## Table of electron affinity, band gap and ionisation energy for sheets that contain tungsten

Calculations with r2SCAN+rVV10, carried out in VASP, gave the electron affinity, band gap and ionisation energy of 6 sheets that contain tungsten shown in the table. Before the properties were calculated, each structure had been relaxed at the rev-vdW-DF2 level.

| crystal | form | electron affinity (eV) | band gap (eV) | ionisation energy (eV) |
|---|---|---|---|---|
| WSe2 | single layer | 3.6 | 1.742 | 5.309 |
| WTe2 | 2 layers | 3.7 | 1.138 | 4.802 |
| WTeSe | 2 layers | 3.8 | 1.181 | 4.948 |
| WMoSe4 | single layer | 3.8 | 1.617 | 5.433 |
| WMoTe4 | 2 layers | 3.8 | 1.075 | 4.900 |
| WS2 | single layer | 3.9 | 2.014 | 5.915 |

The band gap ranged from 1.075 eV for WMoTe4 to 2.014 eV for WS2. In most cases, a larger band gap was accompanied by a higher ionisation energy. For WSe2 and WMoSe4, the relation was reversed: WSe2 had the larger band gap (1.742 eV, compared with 1.617 eV), yet its ionisation energy (5.309 eV) was lower than that of WMoSe4 (5.433 eV). The mean band gap was 1.131 eV among the 3 crystals that contain tellurium and 1.791 eV among those that did not.